## The lattice parameter a and density of states near the Fermi level of crystals of space group P-62m that contain molybdenum

The lattice parameter a and density of states near the Fermi level of 7 crystals of space group P-62m that contain molybdenum were calculated with HSE06 by means of the unnamed code. The values are reported in the table below.

| crystal | a (Å) | DOS within 0.2 eV of the Fermi level (states/eV per atom) |
|---|---|---|
| Mo6Si2Ge | 6.9271 | 0.390 |
| Pt5Mo | 4.8000 | 0.872 |
| NbMoSi | 6.8926 | 0.263 |
| HfMoSi | 7.0469 | 0.696 |
| TaMoSi | 6.8989 | 0.245 |
| Rh5Mo | 4.6905 | 0.690 |
| Pd5Mo | 4.7973 | 0.573 |

The lattice parameter a ranges from 4.6905 Å for Rh5Mo to 7.0469 Å for HfMoSi. The density of states near the Fermi level and the lattice parameter a do not appear to be related in any clear way for the crystals listed here.